# Comparison of birefringence and formation energy across crystals of space group P-3m1 that contain oxygen

The table below lists the birefringence and formation energy of 11 crystals of space group P-3m1 that contain oxygen, all calculated with PBEsol in VASP 6.6.1.

```
crystal       birefringence, extraordinary less ordinary index  formation energy (eV/atom)
CsMo2BO8                                               -0.1049                      -1.905
YGa2InO6                                               -0.0048                      -2.319
Sr3SO2                                                 -0.0218                      -2.527
BaLi2MgP2O8                                            -0.0224                      -2.657
LaAlO3                                                 -0.1663                      -2.792
Ba2SrCaNb2O9                                           -0.1134                      -2.965
BaSr2Ti3O9                                             -0.0035                      -3.273
BaSr2ZrTi2O9                                           -0.0054                      -3.305
LuScAl2O6                                              -0.0689                      -3.409
Sc2O3                                                  -0.1084                      -3.553
LaYO3                                                  -0.0337                      -3.558
```

There is no clear trend linking the birefringence to the formation energy in this set. CsMo2BO8 has the highest formation energy in the table, at -1.905 eV/atom, while LaYO3 has the lowest formation energy, at -3.558 eV/atom.